# Data on minimum direct gap, electron affinity and ionisation energy for films that contain silicon

Listed below are 6 films that contain silicon with their minimum direct gap, electron affinity and ionisation energy, all calculated with rVV10 in VASP 6.6.1. Structures used here were relaxed beforehand with PBEsol.

| crystal | crystal structure | film | minimum direct gap (eV) | electron affinity (eV) | ionisation energy (eV) |
|---|---|---|---|---|---|
| In2Si2O7(110) | C2/m | 15.6 Å | 2.4 | 5.16 | 7.4 |
| SiO2(101) | rutile | 11.3 Å | 3.7 | 3.43 | 7.2 |
| CdCu2SiTe4(100) | I-42m | 15.2 Å | 0.7 | 4.68 | 5.3 |
| SiGeSn(010) | Cm | 6.2 Å, H-capped | 1.5 | 3.48 | 4.8 |
| SiGe5C6(10-10) | P31m | 14.3 Å | 0.8 | 4.25 | 4.6 |
| Ti2SiO3(11-20) | – | 8 Å, Si at the surface | 0.4 | 3.90 | 4.3 |

As a rule, though not always, the entries with a higher ionisation energy also show a larger minimum direct gap. Consider In2Si2O7(110) and SiO2(101). Although the ionisation energy of In2Si2O7(110) is higher (7.4 eV against 7.2 eV), its minimum direct gap is smaller: 2.4 eV against 3.7 eV.